Crystals of space group P-4m2 compared by density of states near the Fermi level, mean nearest-neighbour distance and formation energy

For 10 crystals of space group P-4m2, the table gives the density of states near the Fermi level, mean nearest-neighbour distance and formation energy as calculated with PBE in CP2K. The formula gives the mean atomic mass directly, independent of the calculations.

| crystal | DOS within 0.2 eV of the Fermi level (states/eV per atom) | mean atomic mass (u) | mean nearest-neighbour distance (Å) | formation energy (eV/atom) |
|---|---|---|---|---|
| HfNbS4 | 0.8 | 67 | 2.5029 | −0.9997 |
| InCuH2O2 | 0.1 | 35 | 1.4690 | −0.5433 |
| NiPd2PtGe2 | 0.2 | 102 | 2.4781 | −0.4276 |
| NiPd2RuGe2 | 0.8 | 86 | 2.4670 | −0.2676 |
| LiTlSnSb2 | 0.3 | 115 | 3.0149 | −0.0746 |
| SnPb3 | 0.2 | 185 | 3.0052 | 0.1933 |
| HfSiGe2 | 0.4 | 88 | 2.5036 | 0.3818 |
| MoSiC2 | 0.7 | 37 | 1.9485 | 0.3932 |
| Ge3C | 0.1 | 57 | 2.2019 | 0.5486 |
| KAgPbN2 | 1.0 | 76 | 2.5242 | 0.8276 |

Crystals with a larger mean nearest-neighbour distance mostly have a higher mean atomic mass as well. The tendency fails for KAgPbN2 against NiPd2PtGe2: the mean nearest-neighbour distance of KAgPbN2 is larger (2.5242 Å versus 2.4781 Å), and still its mean atomic mass is lower (76 u versus 102 u). We find the largest mean nearest-neighbour distance for LiTlSnSb2, at 3.0149 Å, and the smallest mean nearest-neighbour distance for InCuH2O2, at 1.4690 Å. LiTlSnSb2 and SnPb3 have nearly the same mean nearest-neighbour distance, 3.0149 Å and 3.0052 Å, yet their mean atomic mass differs clearly: 115 u against 185 u.